Calculations with MACE-MPA-0 in MACE 0.3.16 were carried out for 15 crystals of space group P4/mmm, and the resulting maximum zone-centre phonon frequency without LO shift, mean nearest-neighbour distance and minimum optical phonon frequency are collected below.

| crystal | max. phonon at Γ, no LO shift (cm⁻¹) | mean nearest-neighbour distance (Å) | min. optical phonon at Γ (cm⁻¹) |
|---|---|---|---|
| CsScNb2O7 | 868.0 | 2.115 | -301.86 |
| W2MoO9 | 818.1 | 1.928 | -222.91 |
| La2VPtO6 | 647.7 | 2.159 | -216.02 |
| Nb3GeO8 | 585.4 | 2.132 | -192.10 |
| NbCrSiC | 462.9 | 2.260 | -177.20 |
| Zn4Bi2S | 188.3 | 2.779 | -135.99 |
| La2Ti2SeO5 | 601.9 | 2.208 | -109.70 |
| Ba2ZrSnS6 | 337.7 | 2.727 | -61.60 |
| Co2AgMo | 226.6 | 2.623 | -33.01 |
| Y6ZnInC2 | 442.4 | 2.645 | 66.39 |
| LiTiCo6C2 | 637.8 | 2.012 | 77.58 |
| Fe2PdIr | 230.7 | 2.657 | 83.22 |
| FePt2Mo | 232.8 | 2.718 | 86.94 |
| CoPt | 189.6 | 2.665 | 146.87 |
| Zr2CO | 394.9 | 2.316 | 148.49 |

- Of the crystals listed, Zn4Bi2S has the largest mean nearest-neighbour distance, at 2.779 Å, and W2MoO9 the smallest, at 1.928 Å.
- Crystals with a larger mean nearest-neighbour distance tend to have a lower maximum zone-centre phonon frequency without LO shift, though not without exceptions.
- One departure from this is found for Ba2ZrSnS6 compared with Co2AgMo. The mean nearest-neighbour distance is larger for Ba2ZrSnS6 (2.727 Å against 2.623 Å), but the maximum zone-centre phonon frequency without LO shift is higher (337.7 cm⁻¹ against 226.6 cm⁻¹).
- Although the mean nearest-neighbour distance is almost equal for CsScNb2O7 and Nb3GeO8 (2.115 Å against 2.132 Å), the maximum zone-centre phonon frequency without LO shift differs clearly, at 868.0 cm⁻¹ and 585.4 cm⁻¹.

A negative value in the phonon frequency table is to be read as an imaginary frequency. It shows that the structure cannot be regarded as stable in this form.